I calculated the maximum atomic spin moments of 14 crystals that contain manganese with r2SCAN. The program used was GPAW. The results are collected in the table. Unlike the other values, the mean atomic mass is not a result of the calculations. It is taken from the formula.

| crystal | max. spin moment of an atom (μB) | mean atomic mass (u) |
|---|---|---|
| MnPt (P4/mmm) | 3.99 | 125.0 |
| Cs2MnTe2 (Ibam) | 4.29 | 115.2 |
| MnGaTe2I (P2/m) | 4.29 | 101.4 |
| SrMnSn (P4/nmm) | 4.04 | 87.1 |
| Mn2Co4PbSb (P4/mmm) | 3.52 | 84.3 |
| MnPd (P4/mmm) | 4.04 | 80.7 |
| Cs2MnS2 (Ibam) | 4.26 | 77.0 |
| Sc4MnZnSe8 (F-43m) | 4.28 | 66.6 |
| Mn3GaCo4 (P4/mmm) | 3.00 | 58.8 |
| MnNi (P4/mmm) | 3.61 | 56.8 |
| MnFe2Co (P4mm) | 3.29 | 56.4 |
| MnFe2Ni (P4mm) | 3.39 | 56.3 |
| MgMn2O4 (I4_1/a) | 3.67 | 28.3 |
| MnB2 (P6/mmm) | 2.82 | 25.5 |

Most crystals with a higher mean atomic mass also show a larger maximum atomic spin moment. This does not have to hold for every pair. One exception can be seen when MnPt is compared with Sc4MnZnSe8. MnPt has the higher mean atomic mass, 125.0 u against 66.6 u. But its maximum atomic spin moment is smaller, 3.99 μB against 4.28 μB. The tendency also fails for Mn3GaCo4 and MgMn2O4. Mn3GaCo4 has a mean atomic mass of 58.8 u, while MgMn2O4 has 28.3 u. So Mn3GaCo4 has the higher mean atomic mass. Its maximum atomic spin moment is smaller, though, with 3.00 μB against 3.67 μB for MgMn2O4. A mean maximum atomic spin moment of 3.27 μB is found for the 3 crystals that contain cobalt. The remaining crystals give a mean of 3.88 μB. Not every crystal here has been made. Some exist only on paper. The calculations do not tell us which ones can be made.